**Mean nearest-neighbour distance and shear modulus for crystals that contain aluminium**

Unnamed-code calculations with HSE06 gave the mean nearest-neighbour distance and shear modulus of the 18 crystals that contain aluminium tabulated below.

| crystal | structure | mean nearest-neighbour distance (Å) | shear modulus (GPa) |
|---|---|---|---|
| HfTaAl4 | F-43m | 2.733 | 96.97 |
| Al4Co2CuRu | I4/mmm | 2.443 | 120.54 |
| LaAlGa | P-6m2 | 2.804 | 56.11 |
| TiNbAl2 | P4/mmm | 2.815 | 81.13 |
| Nb2Al3Ni | P6_3/mmc | 2.560 | 120.95 |
| TaAlCu2 | P4/mmm | 2.600 | 77.60 |
| Al4Ni3Pt | Cmmm | 2.509 | 50.40 |
| AlCu2Mo | P4/mmm | 2.561 | 86.13 |
| NbAl10W | P312 | 2.757 | 97.72 |
| Al3Rh | P6_3/mmc | 2.494 | 64.90 |
| AlWN2 | P3m1 | 1.888 | 112.81 |
| Al2NiAg | Heusler | 2.625 | 44.03 |
| Zr3Al3Cu2Rh | P-62m | 2.584 | 68.38 |
| Al5Mo | R32 | 2.706 | 96.01 |
| Al10WMo | P321 | 2.732 | 109.69 |
| Al3Rh5 | Cmmm | 2.551 | 104.86 |
| TaNbAl10Pt4 | Cmmm | 2.595 | 69.20 |
| Zr3Al3NiCu2 | P-62m | 2.556 | 76.99 |

The mean nearest-neighbour distance is largest for TiNbAl2 and smallest for AlWN2, at 2.815 Å and 1.888 Å. In this table, the shear modulus does not follow the mean nearest-neighbour distance in any clear way. For Nb2Al3Ni the mean nearest-neighbour distance is 2.560 Å and the shear modulus is 120.95 GPa. For AlCu2Mo they are 2.561 Å and 86.13 GPa, so only the shear modulus differs clearly. Whether each of these crystals can be made is not settled by such calculations, and some are known only on paper.